This page collects 8 films with (100) faces together with their density of states near the Fermi level and work function, which we calculated with PBEsol using SIESTA. The crystal structures used here had been relaxed beforehand with PBE.

| crystal | crystal structure | film | DOS within 0.2 eV of the Fermi level (states/eV per atom) | work function (eV) |
|---|---|---|---|---|
| La2Sb(100) | I4/mmm | 9.3 Å | 1.324 | 2.08 |
| Y2AlSi2(100) | Immm | 6.1 Å | 0.724 | 3.37 |
| Nb2CN(100) | Imm2 | 4.5 Å | 0.727 | 3.60 |
| Ti5C2N3(100) | C2/m | 8.7 Å | 0.493 | 3.81 |
| TaNbCN(100) | Imm2 | 6.0 Å | 0.612 | 3.88 |
| WMoSi4(100) | Cmmm | 6.8 Å | 0.649 | 4.24 |
| VReSi4(100) | C2/m | 15.4 Å | 0.449 | 4.46 |
| PdPtSiGe(100) | Pmn2_1 | 7.2 Å | 0.386 | 4.65 |

The density of states near the Fermi level and the work function broadly move in opposite directions here, with a higher density of states near the Fermi level typically paired with a smaller work function. WMoSi4(100) and Ti5C2N3(100) break the pattern: WMoSi4(100) has the higher density of states near the Fermi level of the two (0.649 states/eV per atom versus 0.493 states/eV per atom), and still its work function (4.24 eV) is larger than that of Ti5C2N3(100) (3.81 eV).